For 13 crystals of three elements, the elastic constant C13 and density given here were calculated with PET-OMat-S+D3(BJ), using UPET.

```
crystal   structure  C13 (GPa)  density (g/cm³)
HfSiC2          R3m      99.81              7.3
YScN2           R3m      90.28              4.2
GaIn5P6       P-4m2      52.94              4.7
Al3As2P        P3m1      41.29              3.3
CaMg2Se3      P-3m1      33.72              4.2
Ca3Se2S       P-6m2      29.15              3.5
Lu2SeS2       P-3m1      16.72              5.5
ZrSeS         P-3m1      12.53              4.9
Zn2BrCl3       P3m1       9.19              3.9
GeSnAs2         R3m       8.06              4.8
Be2PI          P3m1       7.92              3.7
ZnSnS3         P3m1       5.69              4.2
CdSnS2          R3m      -1.97              4.5
```

No consistent relation between the elastic constant C13 and the density can be seen in these data. With 7.3 g/cm³, HfSiC2 shows the highest density of the set, while Al3As2P, with 3.3 g/cm³, shows the lowest.